Point defects in crystals that contain silicon, calculated substitution energy and maximum atomic spin moment

The table lists substitution energy and maximum atomic spin moment for 13 point defects in crystals that contain silicon. All values were calculated at the HSE06 level with VASP.

| crystal | crystal structure | defect | substitution energy (eV) | max. spin moment of an atom (μB) |
|---|---|---|---|---|
| Si2SnN4 | Cc | O-doped, cell of 28 atoms | −1.02 | 0.32 |
| MgSiO3 | C2/c | Bi-doped, cell of 40 atoms | 8.16 | 0.23 |
| SiN2 | Pa-3 | As-doped, cell of 24 atoms | 6.38 | 0.22 |
| ZrSiO4 | I4_1/a | As-doped, cell of 24 atoms | 9.36 | 0.36 |
| Si3N4 | P6_3/m | Ir-doped, cell of 42 atoms | 7.80 | 0.58 |
| SiC | zinc blende | V-doped, cell of 54 atoms | 2.01 | 1.01 |
| Ni2SiO4 | spinel | Pt-doped, cell of 28 atoms | 5.01 | 1.74 |
| In2Si2O7 | C2/m | Ga-doped, cell of 44 atoms | 6.16 | 0.42 |
| CdSiP2 | I-42d | Mn-doped, cell of 40 atoms | −0.53 | 4.41 |
| BaSi2 | Pnma | Au-doped, cell of 48 atoms | 0.92 | 0.08 |
| ScSiSe3 | – | Tl-doped, sheet, cell of 40 atoms | 2.24 | 0.14 |
| MgCu2SiSe4 | Pmn2_1 | Sb-doped, cell of 32 atoms | 1.92 | 0.14 |
| MgSiN2 | Pna2_1 | Ge-doped, cell of 32 atoms | 7.13 | 0.33 |

The highest substitution energy in the table belongs to As-doped ZrSiO4, at 9.36 eV. The lowest belongs to O-doped Si2SnN4, at −1.02 eV. Sorting by substitution energy does not bring any clear order into the maximum atomic spin moment. Averaged over the 4 crystals that contain oxygen, the substitution energy is 7.17 eV. For the rest it is 2.98 eV. These are neutral defects. Atoms removed or added are exchanged with the pure elements.